Calculated electron affinity, ionisation energy and band gap for films that contain arsenic

The table gives calculated values of the electron affinity, ionisation energy and band gap for 10 films that contain arsenic. The calculations were done in SIESTA with PBE. For the relaxation of the crystal structures, PBEsol was used, a different method from the one behind these values.

<table>
<tr><th>crystal</th><th>crystal structure</th><th>film</th><th>electron affinity (eV)</th><th>ionisation energy (eV)</th><th>band gap (eV)</th></tr>
<tr><td>ZnSiAs2(110)</td><td>I-42d</td><td>4.0 Å</td><td>4.20</td><td>5.4</td><td>1.2</td></tr>
<tr><td>Ga3In2As5(100)</td><td>I-4m2</td><td>8.2 Å</td><td>3.76</td><td>4.8</td><td>1.0</td></tr>
<tr><td>AlGa3AsP3(11-20)</td><td>R3m</td><td>9.7 Å</td><td>4.33</td><td>5.2</td><td>0.9</td></tr>
<tr><td>GaInAs2(010)</td><td>Cm</td><td>10.4 Å</td><td>3.92</td><td>4.8</td><td>0.9</td></tr>
<tr><td>Ga3InAs4(010)</td><td>Cm</td><td>10.2 Å</td><td>3.76</td><td>5.0</td><td>1.2</td></tr>
<tr><td>Al2Ga3As2P3(100)</td><td>Imm2</td><td>3.9 Å</td><td>3.49</td><td>5.4</td><td>1.9</td></tr>
<tr><td>CdAs2O6(11-20)</td><td>P-31m</td><td>4.9 Å</td><td>5.11</td><td>7.4</td><td>2.3</td></tr>
<tr><td>Al6SbAs5(10-10)</td><td>P31m</td><td>18.3 Å</td><td>3.65</td><td>5.0</td><td>1.4</td></tr>
<tr><td>Ga3As2P(11-20)</td><td>P3m1</td><td>9.9 Å</td><td>4.06</td><td>4.9</td><td>0.9</td></tr>
<tr><td>Hg2AsI(11-20)</td><td>R3m</td><td>4.5 Å</td><td>2.94</td><td>5.4</td><td>2.5</td></tr>
</table>

The 6 crystals that contain gallium have a mean band gap of 1.1 eV, while the others have a mean band gap of 1.8 eV. Crystals with a higher ionisation energy mostly have a larger band gap as well, although this is a tendency and not a strict rule. AlGa3AsP3(11-20) and Ga3In2As5(100) go against this tendency. AlGa3AsP3(11-20) has the higher ionisation energy of the two (5.2 eV against 4.8 eV), but its band gap (0.9 eV) is smaller than that of Ga3In2As5(100) (1.0 eV).